Table: volume per atom, estimated Vickers hardness and Debye temperature of crystals that contain arsenic

This entry records the volume per atom, estimated Vickers hardness and Debye temperature of 10 crystals that contain arsenic. The values came from PET-OMat-S calculations run in UPET 0.3.1. Some of these crystals exist only on paper. Calculations of this kind gave no indication whether all of them can be made.

```
crystal             volume per atom (Å³)  estimated Vickers hardness (GPa)  elastic Debye temperature (K)
AlGa3In4As4P4 (P1)                  25.0                              5.17                          307.2
Ga2In2SbAs3 (R3m)                   28.3                              3.59                          231.9
GaInAsN (P3m1)                      19.5                              5.34                          305.1
Al3AsP2 (Imm2)                      21.7                              6.65                          472.3
GaIn3SbAs3 (R3m)                    29.7                              3.91                          236.2
AlGaIn2Sb3As (Cm)                   31.4                              3.57                          226.8
GaAlAs2 (Pmn2_1)                    23.7                              5.96                          347.4
In3As2P (P3m1)                      28.6                              4.18                          252.8
In3B2As5 (R3m)                      23.0                              3.91                          257.8
GaInAsN (Cm)                        19.5                              5.71                          314.7
```

In most cases, a crystal with a larger volume per atom showed a lower Debye temperature. GaAlAs2 and GaInAsN (P3m1) were one exception. Although GaAlAs2 had the larger volume per atom (23.7 Å³, against 19.5 Å³ for GaInAsN (P3m1)), its Debye temperature of 347.4 K was higher than the 305.1 K of GaInAsN (P3m1). The comparison of AlGa3In4As4P4 with In3B2As5 likewise gave an exception. With 25.0 Å³, AlGa3In4As4P4 had the larger volume per atom (23.0 Å³ for In3B2As5), but its Debye temperature (307.2 K) was higher than that of In3B2As5 (257.8 K). The mean volume per atom was 29.8 Å³ among the 3 crystals that contain antimony and 23.0 Å³ among the rest.